# Calculated values for gallium-doped crystals that contain aluminium: substitution energy and distance to the site's neighbours

Here we turn to 11 gallium-doped crystals that contain aluminium. Their substitution energy and distance to the site's neighbours, as listed in the table, come from calculations with MACE-MPA-0 performed in MACE 0.3.16.

| crystal | crystal structure | defect | substitution energy (eV) | mean distance to neighbours (Å) |
|---|---|---|---|---|
| AlPt3 | P4/mbm | Ga-doped, cell of 32 atoms | 1.00 | 2.71 |
| NbAlCo2 | Heusler | Ga-doped, cell of 32 atoms | 0.38 | 2.59 |
| Zn3AlInO6 | R3m | Ga-doped, cell of 44 atoms | −0.57 | 1.91 |
| AlPd | CsCl type | Ga-doped, cell of 32 atoms | 0.60 | 2.67 |
| Al2Ni | I4/mmm | Ga-doped, cell of 27 atoms | 0.20 | 2.64 |
| Al | fcc | Ga-doped, cell of 27 atoms | 0.06 | 2.87 |
| Al4CuPt | I422 | Ga-doped, cell of 24 atoms | 0.24 | 3.00 |
| Ti4Al2CN | P-3m1 | Ga-doped, cell of 32 atoms | −0.18 | 2.93 |
| Al2Cu | I4/mcm | Ga-doped, cell of 24 atoms | 0.11 | 2.96 |
| TaNb3Al12 | P2/m | Ga-doped, cell of 32 atoms | 0.14 | 2.80 |
| Al3Ru2 | I4/mmm | Ga-doped, cell of 25 atoms | 0.72 | 2.81 |

The substitution energy gives little indication of the distance to the site's neighbours here.

Here the defects carry no charge, and the energies assume that atoms are exchanged with the pure elements.